## Mean nearest-neighbour distance and density of crystals that contain tantalum, calculated values

Using GPAW at the PBEsol level, I obtained the mean nearest-neighbour distance and density of 14 crystals that contain tantalum, as listed below.

| crystal | mean nearest-neighbour distance (Å) | density (g/cm³) |
|---|---|---|
| Hf3Ta2 (P3m1) | 3.029 | 14.85 |
| TaV3O10 (P1) | 1.743 | 5.44 |
| TaSnPb2O6 (P4/mmm) | 2.179 | 9.87 |
| Ta2NbN3 (P-3m1) | 2.214 | 12.97 |
| TiTaC (R3m) | 2.119 | 10.04 |
| TiTaW2Mo4 (P4/mmm) | 2.724 | 13.03 |
| Ta2W2Te6SeS (Pm) | 2.670 | 9.25 |
| TaAl10Cu (R-3) | 2.721 | 4.51 |
| Hf2TaNbN4 (Pmm2) | 2.207 | 13.08 |
| TaW3C2N2 (Cm) | 2.180 | 15.80 |
| TaNbAl4Ni2 (Cm) | 2.648 | 7.17 |
| TaNb4Ru5 (P2/m) | 2.627 | 11.37 |
| TaW6Mo (P2/m) | 2.718 | 18.08 |
| TaW2Si4Ge2 (Cm) | 2.642 | 10.45 |

No clear tendency links the density to the mean nearest-neighbour distance among these crystals. For TaAl10Cu the mean nearest-neighbour distance is 2.721 Å, for TaW6Mo it is 2.718 Å, nearly the same value. The density, in contrast, is 4.51 g/cm³ for TaAl10Cu and 18.08 g/cm³ for TaW6Mo.